### Table of formation energy and band gap for crystals of space group C2

For 9 crystals of space group C2, the formation energy and band gap were calculated with PBEsol in the unnamed code and collected in the table below.

| crystal | formation energy (eV/atom) | band gap (eV) |
|---|---|---|
| FePdSn2Pb2 | −0.045 | 0.0 |
| Cd2Pb2Sb3P | 0.126 | 0.0 |
| AlInS2O | −1.195 | 0.3 |
| Al2Ga2InSb4As | −0.129 | 0.3 |
| Mg2Ge2Sb3P | −0.089 | 0.5 |
| Cd6TeS5 | −0.585 | 0.8 |
| NaLiIn4Ag2S8 | −0.668 | 1.1 |
| Mg2Ge2AsP3 | −0.279 | 1.2 |
| SnSiO4 | −2.066 | 2.6 |

The table showed a tendency for crystals of higher formation energy to have a smaller band gap. The tendency did not hold for Mg2Ge2AsP3 and AlInS2O. With a higher formation energy (−0.279 eV/atom against −1.195 eV/atom), Mg2Ge2AsP3 nevertheless had the larger band gap of the two (1.2 eV against 0.3 eV). A mean formation energy of −0.031 eV/atom was found for the 3 crystals that contain antimony, compared with −0.806 eV/atom for the remainder. The formation energy ranged from −2.066 eV/atom for SnSiO4 to 0.126 eV/atom for Cd2Pb2Sb3P.

The band gaps from PBEsol were likely to be smaller than measured ones, which is usual for this method.